## Mean nearest-neighbour distance and surface energy of films that contain carbon

We take 17 films that contain carbon and compare their mean nearest-neighbour distance and surface energy, calculated with MACE-MPA-0 using MACE 0.3.16.

| crystal | crystal structure | film | mean nearest-neighbour distance (Å) | surface energy (J/m²) |
|---|---|---|---|---|
| WMoC(010) | Pna2_1 | 9.1 Å | 2.091 | 3.2 |
| Cr2GaC(10-10) | P6_3/mmc | 4.9 Å | 2.129 | 2.4 |
| Si3C(11-20) | P3m1 | 6.8 Å | 1.987 | 0.9 |
| GePb3C2(11-20) | P3m1 | 7.8 Å | 2.307 | 0.4 |
| ZrTa4C5(010) | Immm | 6.8 Å | 2.184 | 2.0 |
| TiCrC2(10-10) | R-3m | 4.3 Å | 1.943 | 3.3 |
| TaNbC2(11-20) | P-6m2 | 5.5 Å | 2.062 | 2.3 |
| SiC(010) | Cm | 4.2 Å | 1.679 | 1.3 |
| HfTiC2(110) | P4/mmm | 11.2 Å | 2.199 | 2.0 |
| Si2Ge2SnC(100) | Imm2 | 7.2 Å | 2.179 | 0.8 |
| Tl2CO(11-20) | P3m1 | 3.8 Å | 2.191 | 0.5 |
| V2AlC(10-10) | P6_3/mmc | 5.0 Å | 2.144 | 2.9 |
| AlInCO(11-20) | P3m1 | 3.5 Å | 1.900 | 0.5 |
| Ta2NbC3(001) | Cmcm | 6.7 Å | 2.167 | 1.9 |
| Ta2VC3(10-10) | P-3m1 | 10.8 Å | 2.075 | 2.7 |
| VGaC2(10-10) | P6_3mc | 14.3 Å | 1.900 | 1.5 |
| TiCrCN(11-20) | R3m | 5.9 Å | 1.930 | 2.3 |

Knowing the mean nearest-neighbour distance here tells you little about the surface energy. GePb3C2(11-20) has the largest mean nearest-neighbour distance in the table, 2.307 Å, while SiC(010) has the smallest, 1.679 Å.